# Table of density of states near the Fermi level and Fermi velocity for crystals that contain selenium

This table covers density of states near the Fermi level and Fermi velocity for 8 crystals that contain selenium. The numbers come from calculations. They were run in GPAW with LDA. Before these calculations, the structures were relaxed. The method for that step was r2SCAN+rVV10. The mean atomic mass is known from the formula alone. The calculations do not produce it.

| crystal | DOS within 0.2 eV of the Fermi level (states/eV per atom) | mean Fermi velocity (×10⁵ m/s) | mean atomic mass (u) |
|---|---|---|---|
| Zn2SeS (Amm2) | 0.17 | 3.46 | 60.4 |
| CdPbSe2 (P4mm) | 0.17 | 5.94 | 119.4 |
| CdSnSe2 (P4mm) | 0.22 | 4.76 | 97.3 |
| ZnGeSe2 (P4mm) | 0.25 | 5.59 | 74.0 |
| CdGeSe2 (P4mm) | 0.30 | 4.37 | 85.7 |
| Cd2TeSe (R-3m) | 0.39 | 4.58 | 107.8 |
| CuSe (P4/nmm) | 0.68 | 4.53 | 71.3 |
| NiSe (P4/nmm) | 1.29 | 2.89 | 68.8 |

Among these crystals, CdPbSe2 has the highest Fermi velocity. NiSe has the lowest one. The mean atomic mass tends to follow the Fermi velocity. Crystals whose Fermi velocity is higher mostly have a mean atomic mass that is higher. ZnGeSe2 and Cd2TeSe break this trend. ZnGeSe2 has the higher Fermi velocity of the two, 5.59 ×10⁵ m/s against 4.58 ×10⁵ m/s. Yet its mean atomic mass is lower: 74.0 u against 107.8 u. Here the Fermi velocity grows steadily: CdGeSe2 4.37 ×10⁵ m/s, CdSnSe2 4.76 ×10⁵ m/s, CdPbSe2 5.94 ×10⁵ m/s. The only change is one element, going down its group. The Fermi velocity of Cd2TeSe is 4.58 ×10⁵ m/s. The Fermi velocity of CuSe is 4.53 ×10⁵ m/s, nearly the same. The mean atomic mass is 107.8 u for Cd2TeSe and 71.3 u for CuSe.